### Band gaps for crystals of two elements

For 6 crystals of two elements, the table gives the band gaps, as calculated with r2SCAN in the unnamed plane-wave code. Mean atomic mass: taken from the formula, not from the calculations.

| crystal | structure | band gap (eV) | mean atomic mass (u) |
|---|---|---|---|
| PbTe | Pnma | 1.11 | 167 |
| TaF5 | C2/m | 6.35 | 46 |
| TiBr3 | P-1 | 0.59 | 72 |
| PbTe | CsCl type | 0.00 | 167 |
| Ti2C | R-3m | 0.00 | 36 |
| ZrC | zinc blende | 1.01 | 52 |

In this table, band gap and mean atomic mass show no clear relation.